Here is what I got for 16 lithium-doped crystals. The table lists their density of states near the Fermi level, distance to the site's neighbours and substitution energy, all calculated with PBEsol in VASP.

```
crystal,crystal structure,defect,DOS within 0.4 eV of the Fermi level (states/eV per atom),mean distance to neighbours (Å),substitution energy (eV)
HfBe2,P6/mmm,"Li-doped, cell of 36 atoms",0.599,2.2540,1.73
Ta3Nb,Fm-3m,"Li-doped, cell of 32 atoms",1.211,2.7873,1.49
GaCo3,P6_3/mmc,"Li-doped, cell of 24 atoms",1.288,2.4719,1.36
MgGePb2N4,I-4,"Li-doped, cell of 32 atoms",0.231,2.0756,1.02
Al5Cu,Cmmm,"Li-doped, cell of 36 atoms",0.354,2.7890,0.02
ZnCu,CsCl type,"Li-doped, cell of 32 atoms",0.259,2.5296,0.01
NaCu2,cubic Laves,"Li-doped, cell of 24 atoms",0.283,2.6202,-0.02
Cu,fcc,"Li-doped, cell of 27 atoms",0.288,2.5240,-0.07
Pd6Si2Ge,P-62m,"Li-doped, cell of 27 atoms",0.182,2.7798,-0.20
CdO,rock salt,"Li-doped, cell of 32 atoms",0.415,2.3363,-0.21
Cu4Pd,P4_2/m,"Li-doped, cell of 40 atoms",0.315,2.5946,-0.43
Al5Cd2,I4/mmm,"Li-doped, cell of 35 atoms",0.372,2.9112,-0.87
Cr2CuS4,spinel,"Li-doped, cell of 28 atoms",0.444,2.2899,-1.03
Cr2AgTe4,spinel,"Li-doped, cell of 28 atoms",0.335,2.6491,-1.15
Pd2Pt3,C2/m,"Li-doped, cell of 30 atoms",1.387,2.7168,-1.24
CuS,P4_2/mmc,"Li-doped, cell of 32 atoms",0.361,2.4512,-1.35
```

As far as I can tell, the distance to the site's neighbours doesn't follow the substitution energy here, in either direction. Each defect is neutral, and its energy assumes atoms are exchanged with the pure elements.